**Calculated shear modulus, longitudinal speed of sound, Poisson's ratio and volume per atom of crystals that contain oxygen**

This table covers 8 crystals that contain oxygen. For each one it gives the shear modulus, longitudinal speed of sound, Poisson's ratio and volume per atom. We calculated these with r2SCAN, using the unnamed code.

| crystal | structure | shear modulus (GPa) | longitudinal speed of sound (km/s) | Poisson's ratio | volume per atom (Å³) |
|---|---|---|---|---|---|
| ScSbO4 | I-4 | 5 | 2.489 | 0.22 | 26.625 |
| Sr3Cu2PbO6 | P-1 | 51 | 5.173 | 0.29 | 14.616 |
| Cd2SnO4 | spinel | 41 | 5.376 | 0.37 | 13.869 |
| BaSr2MgGe2O8 | P-3m1 | 61 | 5.921 | 0.25 | 13.896 |
| MgZnIn4O8 | F-43m | 65 | 6.149 | 0.31 | 12.738 |
| Hf3TiO8 | Immm | 109 | 6.741 | 0.29 | 12.017 |
| SnO2 | P4_2/mnm | 98 | 7.000 | 0.30 | 12.086 |
| MgGe2O5 | Cmcm | 82 | 7.783 | 0.31 | 10.571 |

- ScSbO4 has the largest volume per atom in the table, at 26.625 Å³. MgGe2O5 has the smallest volume per atom, at 10.571 Å³.
- In most cases, a higher longitudinal speed of sound goes with a smaller volume per atom. There may be exceptions.
- Compare BaSr2MgGe2O8 with Cd2SnO4. The longitudinal speed of sound is higher for BaSr2MgGe2O8 (5.921 km/s) than for Cd2SnO4 (5.376 km/s). But the volume per atom of BaSr2MgGe2O8 (13.896 Å³) is larger than that of Cd2SnO4 (13.869 Å³).